## Minimum direct gap and electron affinity of films with (110) faces

For 12 films with (110) faces, the table reports the minimum direct gap and electron affinity, computed at the WC level in Quantum ESPRESSO. Prior to these calculations, all structures had been relaxed using PBE.

```
crystal         crystal structure                     film  minimum direct gap (eV)  electron affinity (eV)
LiGaS2(110)                 I-42d                   10.0 Å                      2.6                     3.7
GaN(110)              zinc blende                   11.3 Å                      1.4                     4.4
LiSi2N3(110)                    –   9 Å, Li at the surface                      3.8                     1.9
Y2Si2O7(110)                    –   11 Å, O at the surface                      4.2                     2.1
Y2Si2SeO6(110)                  –  11 Å, Se at the surface                      4.1                     2.6
InN(110)              zinc blende                   14.3 Å                      0.3                     4.9
AlP(110)              zinc blende                    7.8 Å                      1.8                     4.4
NaLiSi4N6(110)                  –   9 Å, Na at the surface                      3.4                     1.2
LiCuSi4N6(110)                  –   9 Å, Cu at the surface                      2.6                     2.8
TiO2(110)                I4_1/amd                    5.4 Å                      2.8                     4.4
BP(110)               zinc blende                    9.6 Å                      1.5                     5.1
SiGe(110)             zinc blende          9.9 Å, H-capped                      1.0                     3.5
```

Values of the minimum direct gap lie between 0.3 eV, for InN(110), and 4.2 eV, for Y2Si2O7(110). Crystals with a larger minimum direct gap tend to have a smaller electron affinity, although the relation is not strict. The tendency does not hold for AlP(110) and SiGe(110). Although the minimum direct gap of AlP(110) is larger (1.8 eV compared with 1.0 eV), its electron affinity, 4.4 eV, is larger than that of SiGe(110), 3.5 eV. The mean minimum direct gap is 3.7 eV for the 3 crystals that contain oxygen and 2.0 eV for the rest of the table.